Point defects in crystals that contain carbon compared by substitution energy and density of states near the Fermi level

This table summarises the substitution energy and density of states near the Fermi level of 9 point defects in crystals that contain carbon. The values are not measured but were calculated with PBEsol in Quantum ESPRESSO 7.5.

| crystal | crystal structure | defect | substitution energy (eV) | DOS within 0.4 eV of the Fermi level (states/eV per atom) |
|---|---|---|---|---|
| Zr3TaAl2C2 | P3m1 | O-doped, cell of 32 atoms | -3.9 | 0.363 |
| Si3Ge2C | P3m1 | P-doped, +2.25% biaxial strain in the (0001) plane, cell of 24 atoms | -2.8 | 0.142 |
| Sr2Sc2As2C | P-6m2 | Ge-doped, cell of 28 atoms | -1.7 | 0.445 |
| Ti3C2F | P-4m2 | P-doped, cell of 24 atoms | -0.6 | 0.683 |
| Hf2TiC3 | P-3m1 | Zr-doped, cell of 24 atoms | 0.0 | 0.150 |
| Ti3CN2 | Immm | Nb-doped, cell of 30 atoms | 1.1 | 0.346 |
| TaSi3C4 | P3m1 | B-doped, cell of 32 atoms | 1.3 | 0.186 |
| Hf2CN | P2/m | H-doped, cell of 24 atoms | 2.9 | 0.225 |
| Hf4CN2 | I-4m2 | As-doped, cell of 35 atoms | 4.4 | 0.472 |

Within this set, the highest density of states near the Fermi level belongs to P-doped Ti3C2F (0.683 states/eV per atom), while the lowest density of states near the Fermi level is found for P-doped Si3Ge2C (0.142 states/eV per atom). No clear relation between the substitution energy and the density of states near the Fermi level is evident in this table.

Defect energies are reported for neutral defects, with atoms exchanged against the pure elements.